### Elastic constant C11, Poisson's ratio, elastic constant C44 and lattice parameter a computed for crystals with the zinc-blende structure

The table below gives the elastic constant C11, Poisson's ratio, elastic constant C44 and lattice parameter a of 10 crystals with the zinc-blende structure. All values come from LDA calculations carried out in GPAW 26.7.0.

```
crystal,C11 (GPa),Poisson's ratio,C44 (GPa),a (Å)
CaTe,30.58,0.454,5,6.9225
TiC,202.50,0.415,57,4.6473
HgS,77.51,0.392,24,5.8238
HgSe,67.64,0.384,23,6.0719
CdS,82.67,0.375,28,5.7481
CdSe,71.57,0.370,24,5.9986
CdTe,59.80,0.349,22,6.3859
ZnS,117.73,0.310,53,5.2884
InAs,85.58,0.300,38,6.0196
BeTe,105.84,0.226,53,5.5555
```

- Among these crystals, CaTe has the largest lattice parameter a, 6.9225 Å, and TiC the smallest, 4.6473 Å.
- The table shows a general tendency for the elastic constant C11 to drop as the lattice parameter a grows.
- Compare InAs with HgS. The lattice parameter a of InAs is larger (6.0196 Å against 5.8238 Å), while its elastic constant C11 is higher (85.58 GPa against 77.51 GPa).
- Averaged over the 3 crystals that contain tellurium, the lattice parameter a is 6.2880 Å. For the rest of the table it is 5.6568 Å.
- In the series ZnS 5.2884 Å, CdS 5.7481 Å, HgS 5.8238 Å, one element descends its group and the lattice parameter a climbs with every substitution.